# Calculated effective hole mass and minimum direct gap for crystals that contain silicon

The table below lists the effective hole mass and minimum direct gap of 8 crystals that contain silicon. All values were calculated with r2SCAN+rVV10 in VASP. Before these calculations, the crystal structures had been relaxed with PBEsol.

```
crystal            hole mass (mₑ)  minimum direct gap (eV)
SiTeO4 (Cmmm)                 0.5                    0.990
Mg2SiGeN4 (P2_1)              1.6                    4.167
SiGe5N8 (R-3m)                0.8                    2.655
SiGe2SnO8 (C2/m)              1.4                    2.545
Fe2Si3 (P-4c2)                0.5                    0.327
ZrSiO4 (P2_12_12)             1.5                    3.769
Al2SiO5 (Pnnm)                3.1                    5.444
Si3SnO8 (Immm)                1.3                    4.367
```

The effective hole mass and the minimum direct gap tend to go together here. In most cases, a crystal whose effective hole mass is larger also has a minimum direct gap that is larger, although there can be exceptions. One exception is given by ZrSiO4 and Si3SnO8, with values of effective hole mass of 1.5 mₑ and 1.3 mₑ and values of minimum direct gap of 3.769 eV and 4.367 eV. Here the crystal with the larger effective hole mass, ZrSiO4, has the smaller minimum direct gap.